Listed here are 13 films with (100) faces with their work function and surface energy. The values come from calculations with PBE, run in VASP 6.6.1.

```
crystal       crystal structure    film  work function (eV)  surface energy (J/m²)
Zr6CN5(100)                C2/m   4.9 Å                2.85                   2.59
Rb2PtS2(100)               Immm   5.5 Å                3.27                   0.80
HfW(100)                   Cmmm   6.7 Å                3.60                   2.29
Hf3Ge2(100)              P4/mbm  10.8 Å                3.86                   2.12
TaNbC2(100)                C2/m  11.1 Å                3.97                   3.12
Hf4CdPt(100)               C2/m  17.3 Å                4.16                   2.52
Ta2Ga3(100)                P4/m   9.6 Å                4.19                   1.49
Al2Cu(100)                 C2/m   6.7 Å                4.21                   0.86
AlNiCu(100)                Imm2   6.8 Å                4.33                   1.84
VNi2(100)                  Immm   5.1 Å                4.38                   2.61
Fe2As(100)               P4/nmm   3.7 Å                4.46                   1.11
CoNiGe2(100)             Pmn2_1   3.4 Å                4.50                   1.25
MoAs(100)                  Pnma  12.1 Å                4.72                   1.97
```

No clear relation between surface energy and work function appears in this table. Similar surface energy does not imply similar work function: Zr6CN5(100) (2.59 J/m², 2.85 eV) and VNi2(100) (2.61 J/m², 4.38 eV) show this.